Below are the band gaps of 15 crystals that contain silicon. The values are results of HSE06@PBE calculations carried out with GPAW 26.7.0. All structures used here had previously been relaxed with PBE. The mean atomic mass given in the table is obtained from the formula, not from the calculations.

```
crystal	structure	band gap (eV)	mean atomic mass (u)
SiGe4SnN8	I-4	2.74	39.2
WSiO4	P-42_1m	0.97	46.0
SiAs2O7	P6_3/m	4.83	29.0
SiGe3N4O2	P1	4.56	33.4
SiGeSn4N8	Pm	1.86	49.1
HfSi3O8	Immm	5.65	32.6
Si3SnO8	Pmmm	4.72	27.6
Al2SiGeO7	Cm	5.31	24.2
SiGe3Sn4O16	Pmm2	2.77	40.7
Si2CO6	C2	7.94	18.2
Si3Se2O4	C2	3.63	34.0
SiGePb2C4	P-42m	1.46	70.4
Zn2SiGeN4	Pc	3.87	35.9
SiGeSn2O8	P-1	3.09	38.8
ZrSiO4	R-3m	5.50	30.6
```

For most crystals in the table, a higher mean atomic mass corresponds to a smaller band gap. One exception is HfSi3O8. Its mean atomic mass is higher than that of Si3SnO8 (32.6 u against 27.6 u), but its band gap, 5.65 eV, is larger than that of Si3SnO8, 4.72 eV. Of the crystals in the table, 11 contain oxygen. Their mean band gap is 4.45 eV, while that of the others is 2.48 eV.